## Computed values for point defects in crystals that contain carbon: density of states near the Fermi level and defect formation energy

Calculated with PBEsol in VASP 6.6.1, the density of states near the Fermi level and defect formation energy of 11 point defects in crystals that contain carbon are set out below.

| crystal | crystal structure | defect | DOS within 0.4 eV of the Fermi level (states/eV per atom) | defect formation energy (eV) |
|---|---|---|---|---|
| Zr3CN | R-3 | O interstitial, cell of 31 atoms | 0.48 | -5.89 |
| Si3C | P3m1 | Si vacancy (next to 1 C), cell of 35 atoms | 0.16 | -0.70 |
| TiNbC2 | P4/mmm | Ti-on-Nb antisite, cell of 32 atoms | 0.30 | -0.50 |
| NbC | zinc blende | H interstitial, cell of 33 atoms | 0.47 | -0.23 |
| Zr2Hf2C3N | R-3m | Hf-on-Zr antisite, cell of 32 atoms | 0.17 | -0.16 |
| HfNbCN | R3m | C-on-N antisite, cell of 28 atoms | 0.30 | 1.56 |
| Hf3C2N | I4/mmm | C-on-N antisite, cell of 30 atoms | 0.19 | 2.01 |
| Ti2CO | R-3m | C vacancy, cell of 27 atoms | 0.49 | 2.43 |
| HfTi2CN2 | P-3m1 | N interstitial, cell of 25 atoms | 0.26 | 2.51 |
| Nb2CS | P6_3/mmc | C interstitial, cell of 33 atoms | 0.40 | 3.57 |
| ZrHfC2 | R-3m | Hf vacancy, cell of 31 atoms | 0.29 | 10.00 |

In this table the defect formation energy and the density of states near the Fermi level show no clear relation. All defects are taken to be neutral, with energies referred to exchange of atoms with the pure elements.